Calculated gap between filled and empty levels and maximum atomic spin moment for point defects in crystals that contain copper

The 15 point defects in crystals that contain copper in this table are compared by gap between filled and empty levels and maximum atomic spin moment. The calculations used HSE06 and were run in VASP. All calculations used structures previously relaxed with PBEsol.

| crystal | crystal structure | defect | gap between filled and empty levels (eV) | max. spin moment of an atom (μB) |
|---|---|---|---|---|
| AlGaCu2O4 | P-3m1 | Ga vacancy, cell of 31 atoms | 0.000 | 0.251 |
| GaInCu2O4 | P-3m1 | Ga vacancy, cell of 31 atoms | 0.000 | 0.283 |
| Cs3CuO | P6_3/mmc | Cl-doped, cell of 30 atoms | 0.000 | 0.009 |
| ScInCu2O4 | P-3m1 | Zn-doped, −1% biaxial strain in the (0001) plane, cell of 32 atoms | 0.000 | 0.182 |
| La3CuGeSe7 | P6_3 | Sb-doped, cell of 24 atoms | 0.000 | 0.309 |
| K5CuSb2 | R-3m | Ge-doped, +1.2% biaxial strain in the (0001) plane, cell of 32 atoms | 0.605 | 0.220 |
| AlCuO2 | P6_3/mmc | Cu-on-Al antisite, cell of 32 atoms | 0.684 | 0.945 |
| SrCu2S2 | I4/mmm | H interstitial, cell of 46 atoms | 0.823 | 0.133 |
| InCuSe2 | I-42d | Gd-doped, cell of 32 atoms | 0.922 | 6.895 |
| CrCuSnS4 | Imma | Hf-doped, cell of 28 atoms | 0.987 | 2.984 |
| In2CuAgTe4 | I-4 | Ti-doped, cell of 32 atoms | 1.049 | 0.950 |
| InCuO2 | P6_3/mmc | Pd-doped, cell of 32 atoms | 1.336 | 0.671 |
| GaCuO2 | P6_3/mmc | Ti-doped, cell of 32 atoms | 1.385 | 0.901 |
| CuCrO2 | C2/m | Cr-on-Cu antisite, cell of 32 atoms | 1.736 | 4.059 |
| Na2CuF4 | P2_1/c | O interstitial, cell of 29 atoms | 1.853 | 1.012 |

In most of the table, where the gap between filled and empty levels is larger, the maximum atomic spin moment is larger as well. The tendency does not hold for the H interstitial in SrCu2S2 and Sb-doped La3CuGeSe7. The gap between filled and empty levels of the H interstitial in SrCu2S2, 0.823 eV, is larger than that of Sb-doped La3CuGeSe7, 0.000 eV, but its maximum atomic spin moment, 0.133 μB, is smaller than the 0.309 μB of Sb-doped La3CuGeSe7. A further case is given by Ti-doped GaCuO2, whose gap between filled and empty levels is 1.385 eV and thus larger than that of Gd-doped InCuSe2 (0.922 eV). Its maximum atomic spin moment, however, is smaller: 0.901 μB for Ti-doped GaCuO2 against 6.895 μB for Gd-doped InCuSe2.